The table below lists the shear modulus and bulk modulus of 14 crystals that contain aluminium, all calculated with PBEsol in VASP 6.6.1.

```
crystal         structure  shear modulus (GPa)  bulk modulus (GPa)
ScAlP2              P-4m2                 10.2               74.62
AlCuGe       half-Heusler                 11.4               92.01
Al2GaIn3Sb6          P31m                 23.7               46.51
AlGaSe3               R-3                 26.3               76.34
Mg2AlPd             F-43m                 28.3               87.56
Al4GaSb5              I-4                 29.2               53.50
Al4As3P              P3m1                 39.4               75.66
Sc2AlCo            P4/mmm                 48.6               95.11
ScAlB2N4            P-42m                 66.5              236.19
Al2GaPN2               Cm                 79.5              142.43
Zr4AlSiN2           P-6m2                 97.5              162.38
Al3Ru2             I4/mmm                113.8              191.43
Y3Sc2AlN6            P2/m                120.3              185.56
TaAl2B6              R-3m                145.9              229.62
```

The shear modulus ranges from 10.2 GPa for ScAlP2 up to 145.9 GPa for TaAl2B6. The shear modulus and the bulk modulus mostly rise together here, with a few crystals out of step. Take Al4GaSb5 (shear modulus 29.2 GPa, bulk modulus 53.50 GPa) and AlCuGe (shear modulus 11.4 GPa, bulk modulus 92.01 GPa). The first has the higher shear modulus, but its bulk modulus is lower, which goes against the trend. For the 4 entries that contain nitrogen, the mean shear modulus comes to 91.0 GPa. For all other entries it is 47.7 GPa.